# Calculated minimum direct gaps for crystals that contain sulfur

For 9 crystals that contain sulfur, the minimum direct gaps were calculated with r2SCAN-L. The calculations were done in VASP 6.6.1. The table shows the results. A relaxation with r2SCAN+D3(BJ) was done first. The calculations here use the resulting structures. The mean atomic mass depends only on the chemical formula. It is therefore not a calculated property.

```
crystal  structure  minimum direct gap (eV)  mean atomic mass (u)
W2TeS3        C2/m                      1.4                 98.58
Sn4Se7S         Cm                      1.0                 88.31
Sn4TeS7       P3m1                      1.1                 68.91
WMo3S8        Imm2                      1.5                 60.68
ZrSn3S8         Cm                      1.1                 58.65
ZrS3        P2_1/m                      1.5                 46.85
GeS2        P3_121                      2.2                 45.58
GeS2     CdI2 type                      1.4                 45.58
H4CSN2        Pnma                      3.5                  9.51
```

The mean atomic mass and the minimum direct gap seem to move in opposite directions. There may be exceptions to this. The trend does not hold for W2TeS3 and Sn4TeS7. W2TeS3 has a mean atomic mass of 98.58 u, while Sn4TeS7 has 68.91 u. However, W2TeS3 has a minimum direct gap of 1.4 eV, which is larger than the 1.1 eV of Sn4TeS7. WMo3S8 and GeS2 (CdI2 type) are another exception. WMo3S8 has the higher mean atomic mass, with 60.68 u against 45.58 u. Still, its minimum direct gap of 1.5 eV is larger than the 1.4 eV of GeS2 (CdI2 type).